Band gaps of crystals that contain sulfur

Below are the band gaps of 15 crystals that contain sulfur. We calculated them with G0W0@LDA, using ABINIT 10.8.3. The structures were relaxed beforehand with PBE. Unlike the other values, the mean atomic mass is simply worked out from the formula.

| crystal | mean atomic mass (u) | band gap (eV) |
|---|---|---|
| Cd2SeS (P3m1) | 83.96 | 1.2 |
| Cd2SeS (P-4m2) | 83.96 | 1.3 |
| ZnPb2S3 (P3m1) | 95.99 | 1.7 |
| Ga2CS (P3m1) | 45.88 | 1.7 |
| ZnCdSeS (P3m1) | 72.21 | 1.8 |
| CdS (zinc blende) | 72.23 | 2.0 |
| ZrPbS3 (P4mm) | 78.92 | 2.1 |
| Zn2SeS (P-4m2) | 60.45 | 2.3 |
| Li2Be2CS (P4mm) | 12.66 | 2.4 |
| Al2CS (P3m1) | 24.51 | 2.4 |
| Mg3Se2S (P3m1) | 43.82 | 3.7 |
| BaS (zinc blende) | 84.70 | 4.0 |
| BeS (zinc blende) | 20.54 | 4.7 |
| NaLiS (half-Heusler) | 20.66 | 4.8 |
| Li2S (antifluorite) | 15.31 | 5.1 |

Compare the mean atomic mass with the band gap. In most cases the crystal whose mean atomic mass is higher has the smaller band gap. BaS is an exception. Its mean atomic mass is higher than that of Ga2CS (84.70 u against 45.88 u). Yet its band gap is larger: 4.0 eV against 1.7 eV. The largest band gap belongs to Li2S, with 5.1 eV. The smallest band gap belongs to Cd2SeS (P3m1), with 1.2 eV. A near match in mean atomic mass (83.96 u for Cd2SeS (P-4m2), 84.70 u for BaS) does not mean a near match in band gap. Here it is 1.3 eV against 4.0 eV. 3 crystals in the table contain lithium. Their mean band gap is 4.1 eV. The rest average 2.4 eV.